All volume per atom and density of states near the Fermi level values for the 11 crystals of space group Cmmm below were calculated in VASP at the r2SCAN level.

<table>
<tr><th>crystal</th><th>volume per atom (Å³)</th><th>DOS within 0.2 eV of the Fermi level (states/eV per atom)</th></tr>
<tr><td>Hf4CN3</td><td>11.72</td><td>0.242</td></tr>
<tr><td>LuGe2</td><td>20.10</td><td>0.343</td></tr>
<tr><td>WMoSi4</td><td>13.41</td><td>0.069</td></tr>
<tr><td>MgCdSn2S4</td><td>21.79</td><td>0.119</td></tr>
<tr><td>Ti4Al3Ga</td><td>15.89</td><td>0.754</td></tr>
<tr><td>TaTeO</td><td>18.57</td><td>0.533</td></tr>
<tr><td>Cu3Ir</td><td>12.65</td><td>0.532</td></tr>
<tr><td>AgW</td><td>16.55</td><td>0.643</td></tr>
<tr><td>Al3Ni2Ru</td><td>12.28</td><td>0.443</td></tr>
<tr><td>IrRuO4</td><td>10.59</td><td>0.433</td></tr>
<tr><td>HfWO4</td><td>11.92</td><td>0.718</td></tr>
</table>

Among the entries, Ti4Al3Ga has the highest density of states near the Fermi level at 0.754 states/eV per atom, while WMoSi4 has the lowest, at 0.069 states/eV per atom. Within this set, knowing the volume per atom of a crystal says little about its density of states near the Fermi level. Although the volume per atom of Hf4CN3 (11.72 Å³) is almost equal to that of HfWO4 (11.92 Å³), their densities of states near the Fermi level differ markedly, at 0.242 states/eV per atom and 0.718 states/eV per atom.